The following 9 point defects in crystals that contain indium were calculated with r2SCAN+rVV10 in the unnamed plane-wave code, and the table reports their distance to the site's neighbours and change in volume per atom.

```
crystal       crystal structure                                                                defect  mean distance to neighbours (Å)  change in volume (%)
AlGa2InSbAs3                 Cm                                            Ge-doped, cell of 32 atoms                           2.5233                  -0.5
GaInN2                    P-4m2   Sn-doped, −0.5% biaxial strain in the (001) plane, cell of 32 atoms                           2.0802                   0.3
InAlN2                     P3m1  Si-doped, +1.5% biaxial strain in the (0001) plane, cell of 36 atoms                           1.7902                  -1.6
InAg3                Cu3Au type                                            Ge-doped, cell of 32 atoms                           2.9118                  -0.4
TaInO4                     P2/c                                            Zn-doped, cell of 24 atoms                           2.1041                  -1.6
Ga5In2As2P5                 R3m                                                                25% Se                           2.5221                   1.4
GaInSb2                    P3m1                                            Cd-doped, cell of 36 atoms                           2.7594                  -0.7
ScGa2InO6                 P-3m1                                            Ge-doped, cell of 30 atoms                           1.8661                   1.0
InSe                        R3m                                                                25% Au                           2.6085                   4.3
```

In this set of crystals, the distance to the site's neighbours shows no clear dependence on the change in volume per atom.